# Table of elastic constant C12 and estimated Vickers hardness for crystals that contain tin

Calculated values of the elastic constant C12 and estimated Vickers hardness follow for 10 crystals that contain tin. The method is PET-OMAD-S, and the program is UPET. Mean atomic masses are obtained from the formulas, independently of any calculation.

\begin{tabular}{lrrrr}
\hline
crystal & structure & C12 (GPa) & mean atomic mass (u) & estimated Vickers hardness (GPa) \\
\hline
SnC7 & P-43m & 183 & 25.3 & 28.78 \\
Ge2SnN4 & R3m & 109 & 45.7 & 20.20 \\
SnC & zinc blende & 93 & 65.4 & 12.09 \\
SiSn & P-6m2 & 43 & 73.4 & 4.48 \\
Si2Sn & P3m1 & 43 & 58.3 & 4.97 \\
Si3Ge5Sn2 & R3m & 41 & 68.5 & 4.61 \\
SiGe4Sn & P3m1 & 38 & 72.9 & 4.86 \\
Ge7Sn3 & R3m & 34 & 86.5 & 4.18 \\
Si5Sn3 & P-4m2 & 30 & 62.1 & 4.78 \\
Ge5Sn & I-4m2 & 26 & 80.3 & 4.68 \\
\hline
\end{tabular}

In the table, SnC7 has the highest elastic constant C12, at 183 GPa, and Ge5Sn has the lowest elastic constant C12, at 26 GPa. Crystals with a higher elastic constant C12 mostly have a lower mean atomic mass. Compare SiSn with Si5Sn3: the elastic constant C12 is 43 GPa and 30 GPa, so SiSn has the higher elastic constant C12. The mean atomic mass of SiSn (73.4 u) is nevertheless higher than that of Si5Sn3 (62.1 u). Of the crystals in the table, 5 contain silicon. Their mean elastic constant C12 is 39 GPa, against 89 GPa for the remaining ones.